# Crystals that contain iodine: band gap, density and mean nearest-neighbour distance

The table lists 8 crystals that contain iodine with their band gap, density and mean nearest-neighbour distance, calculated with PW91 in GPAW. The column of mean atomic mass was obtained from the formula alone. Band gaps from PW91 are, as a rule, smaller than the measured gaps.

```
crystal          band gap (eV)  density (g/cm³)  mean atomic mass (u)  mean nearest-neighbour distance (Å)
TlI (CsCl type)           1.74              7.1                   166                                 3.69
LiNiIO6 (P312)            1.12              4.6                    32                                 1.94
Cs2SnI6 (Fm-3m)           0.21              4.4                   127                                 3.21
CsI (CsCl type)           3.71              4.3                   130                                 4.03
Cs4I3Br (Im-3m)           3.78              4.2                   124                                 3.98
RbI (CsCl type)           3.37              3.9                   106                                 3.88
NaI (rock salt)           3.60              3.6                    75                                 3.26
KI (CsCl type)            3.28              3.4                    83                                 3.75
```

A larger mean nearest-neighbour distance tends to go with a larger band gap, though not in every case. Against the tendency, the band gap of KI is smaller than that of NaI (3.28 eV against 3.60 eV), although KI has the larger mean nearest-neighbour distance (3.75 Å against 3.26 Å). Similar mean nearest-neighbour distance, different band gap: TlI has 3.69 Å and 1.74 eV, KI has 3.75 Å and 3.28 eV.